The following table covers 11 crystals that contain rhodium. It shows their calculated electron mean free path at 300 K, phonon-limited resistivity at 300 K and mean nearest-neighbour distance, obtained with r2SCAN in the unnamed plane-wave code.

```
crystal   structure  electron mean free path at 300 K (nm)  resistivity from phonons at 300 K (μΩ cm)  mean nearest-neighbour distance (Å)
SrRhGe3        I4mm                                    7.6                                         28                                 2.61
Cu2Rh     CdI2 type                                    8.8                                         10                                 2.54
Al2RhRu     Heusler                                   42.0                                          3                                 2.58
Rh5Mo         P-62m                                    5.3                                         17                                 2.68
Al3RhRu2       Cmmm                                   12.2                                          8                                 2.57
PtRh3        I4/mmm                                    6.5                                          6                                 2.71
Hf2Al3Rh       R-3m                                    5.8                                         27                                 2.72
Al2CuRh      P4/mmm                                   17.9                                         10                                 2.57
Cu7Rh         Fm-3m                                   18.0                                          6                                 2.56
Pt3Rh          Cmmm                                    3.9                                         12                                 2.76
AlRh2W       P4/mmm                                   24.2                                          8                                 2.61
```

Pt3Rh has the largest mean nearest-neighbour distance in the table, 2.76 Å. At the other end, Cu2Rh has the smallest mean nearest-neighbour distance, 2.54 Å. Most crystals with a longer electron mean free path at 300 K have a smaller mean nearest-neighbour distance. This is a tendency, not a strict rule. The tendency does not hold everywhere. Take Al2RhRu and Cu2Rh. The electron mean free path at 300 K of Al2RhRu is 42.0 nm and that of Cu2Rh is 8.8 nm, so Al2RhRu has the longer electron mean free path at 300 K. Even so, the mean nearest-neighbour distance of Al2RhRu is larger than that of Cu2Rh, 2.58 Å compared with 2.54 Å.